Computed mean nearest-neighbour distance, density and band gap for crystals of space group F-43m

The table lists the mean nearest-neighbour distance, density and band gap of 10 crystals of space group F-43m, calculated with r2SCAN in VASP. The mean atomic mass column derives from the formula of each crystal, not from the calculations.

\begin{tabular}{lrrrr}
\hline
crystal & mean nearest-neighbour distance (Å) & density (g/cm³) & mean atomic mass (u) & band gap (eV) \\
\hline
Cs8BrN2Cl & 2.93 & 2.500 & 100.55 & 0.0 \\
Li2AuSb & 2.84 & 7.846 & 83.15 & 0.0 \\
KAgSiF6 & 1.91 & 3.459 & 32.12 & 3.8 \\
KAgGeF6 & 2.01 & 3.720 & 37.07 & 2.7 \\
InAuPdBi & 3.03 & 12.134 & 156.80 & 0.0 \\
LiHfTiBiO6 & 2.11 & 7.206 & 53.83 & 1.8 \\
BaSiSO6 & 1.85 & 5.174 & 32.61 & 0.0 \\
HfSiO4 & 1.67 & 3.278 & 45.10 & 5.4 \\
AgAu2Bi & 2.99 & 14.347 & 177.70 & 0.0 \\
KAgSnF6 & 2.15 & 3.799 & 42.19 & 2.2 \\
\hline
\end{tabular}

Where the mean nearest-neighbour distance is larger, the band gap is mostly smaller. KAgSnF6 departs from this tendency: its mean nearest-neighbour distance is larger than that of BaSiSO6 (2.15 Å against 1.85 Å), yet its band gap is larger (2.2 eV against 0.0 eV). Replacing one element by the next heavier one in its group lowers the band gap at each step: KAgSiF6 3.8 eV, KAgGeF6 2.7 eV, KAgSnF6 2.2 eV. Among the 3 crystals that contain gold, the mean band gap is 0.0 eV, against 2.3 eV for all other entries.